The following values are calculated, not measured: shear modulus and minimum optical phonon frequency for 21 crystals of space group C2/m, obtained with PET-OMat-S in UPET 0.3.1.

| crystal | shear modulus (GPa) | min. optical phonon at Γ (cm⁻¹) |
|---|---|---|
| NbV2IrO8 | 95.78 | -197 |
| HfNb3O8 | 82.96 | -182 |
| NbCr3C4 | 120.65 | -66 |
| Zr2HfMoN4 | 116.02 | -45 |
| HfTaNb2N4 | 111.58 | 21 |
| Cr2PbAs2H2O10 | 43.46 | 51 |
| CoAgAu2 | 25.30 | 70 |
| Zn2Ni3Sn2 | 27.20 | 75 |
| HfIrRu2O8 | 89.60 | 76 |
| Co5Si3Ge2 | 24.38 | 79 |
| Ga4Ni3 | 31.54 | 82 |
| Hf3Nb3C2N4 | 139.54 | 84 |
| Al5FeCu4 | 60.48 | 91 |
| Al5NiCu4 | 64.45 | 96 |
| Zr2NbWC4 | 173.90 | 96 |
| ZrTiCo4Si4 | 86.03 | 107 |
| Nb6C5N | 156.97 | 109 |
| TiVCr4C4 | 50.67 | 121 |
| NbWMo2 | 96.76 | 139 |
| NiCu4 | 58.95 | 140 |
| Sc5AlN6 | 144.49 | 159 |

At the upper end of the minimum optical phonon frequency values is Sc5AlN6 with 159 cm⁻¹. At the lower end is NbV2IrO8 with -197 cm⁻¹. Within this table, knowing the minimum optical phonon frequency of a crystal tells one little about its shear modulus. For the 4 crystals that contain oxygen, the minimum optical phonon frequency averages -63 cm⁻¹. The remaining crystals average 80 cm⁻¹. For Zn2Ni3Sn2 the minimum optical phonon frequency is 75 cm⁻¹, and for HfIrRu2O8 it is 76 cm⁻¹, so the two are close. Their shear moduli, however, are 27.20 GPa and 89.60 GPa. Any negative entry among the phonon frequencies represents an imaginary mode. Its presence means that this form of the structure is not stable.